The maximum zone-centre phonon frequency without LO shift, minimum optical phonon frequency and mean nearest-neighbour distance shown below were computed for 17 crystals of two elements using HSE12s in the unnamed code. Unlike the other columns, the mean atomic mass is fixed by the formula and needs no calculation.

| crystal | mean atomic mass (u) | max. phonon at Γ, no LO shift (cm⁻¹) | min. optical phonon at Γ (cm⁻¹) | mean nearest-neighbour distance (Å) |
|---|---|---|---|---|
| VO2 (rutile) | 27.6 | 846.8 | -123.8 | 1.897 |
| VO2 (P4_2/mnm) | 27.6 | 846.5 | -124.5 | 1.897 |
| TiAl3 (Cu3Au type) | 32.2 | 357.4 | 272.1 | 2.795 |
| GeO2 (rutile) | 34.9 | 898.9 | 181.1 | 1.861 |
| Ti2N (I4_1/amd) | 36.6 | 664.1 | 231.9 | 2.025 |
| MoP2 (Cmc2_1) | 52.6 | 568.3 | 227.2 | 2.251 |
| RuS2 (rutile) | 55.1 | 493.6 | -38.5 | 2.286 |
| FeNi3 (Cu3Au type) | 58.0 | 305.1 | 211.1 | 2.536 |
| NiGe (Pnma) | 65.7 | 276.4 | 106.7 | 2.319 |
| RuSe2 (rutile) | 86.3 | 296.0 | -56.1 | 2.414 |
| BaGa2 (P6/mmm) | 92.3 | 188.8 | 78.4 | 2.923 |
| BaGe2 (CdI2 type) | 94.2 | 223.0 | 101.4 | 2.843 |
| BaSn2 (CdI2 type) | 124.9 | 161.0 | 85.2 | 3.131 |
| Hf2Ni (I4/mcm) | 138.6 | 210.4 | 96.0 | 2.701 |
| TiIr3 (Cu3Au type) | 156.1 | 208.7 | 136.0 | 2.705 |
| Ta3In (P4/mmm) | 164.4 | 188.5 | 114.2 | 2.867 |
| Au7Sn (Fm-3m) | 187.2 | 137.3 | 36.0 | 2.954 |

The highest minimum optical phonon frequency in the table belongs to TiAl3 (272.1 cm⁻¹), and the lowest to VO2 (P4_2/mnm) (-124.5 cm⁻¹). Within this table, the minimum optical phonon frequency and the maximum zone-centre phonon frequency without LO shift show no clear relation to each other. The 3 crystals that contain titanium have a mean minimum optical phonon frequency of 213.3 cm⁻¹, compared with 63.9 cm⁻¹ for the rest.

Some of the phonon frequencies listed in the table are negative. By the usual convention these are imaginary frequencies, and their presence shows that the structure, as given, is not stable.